This entry collects mean nearest-neighbour distance and band gap for 12 crystals that contain beryllium. The values come from WC calculations carried out in SIESTA. The mean atomic mass column is derived from the formula, not from the calculations.

```
crystal	structure	mean nearest-neighbour distance (Å)	band gap (eV)	mean atomic mass (u)
LiBeAs	P4/nmm	2.43	1.07	30.3
BeGa2O4	P2_1/m	1.75	2.62	30.4
LiBeBi	P4/nmm	2.71	0.31	75.0
CaBe2Ge2	P4/nmm	2.47	0.00	40.7
Be12Co	I4/mmm	2.10	0.00	12.9
Be2HgTe2Se	I-4m2	2.43	0.85	92.1
ZnBe3Se4	P3m1	2.25	2.73	51.0
La2Be3As4	P-6m2	2.37	0.00	67.2
Y2Be3As4	P-6m2	2.33	0.00	56.1
ZnBeTeSe	P3m1	2.41	1.39	70.2
BeCdNCl	P3m1	1.89	0.57	42.7
HfBeSi	P6_3/mmc	2.34	0.00	71.9
```

Knowing the mean nearest-neighbour distance of a crystal in this set gives little indication of its band gap. Splitting the table, the 3 crystals that contain selenium give a mean band gap of 1.66 eV, while the others give 0.51 eV.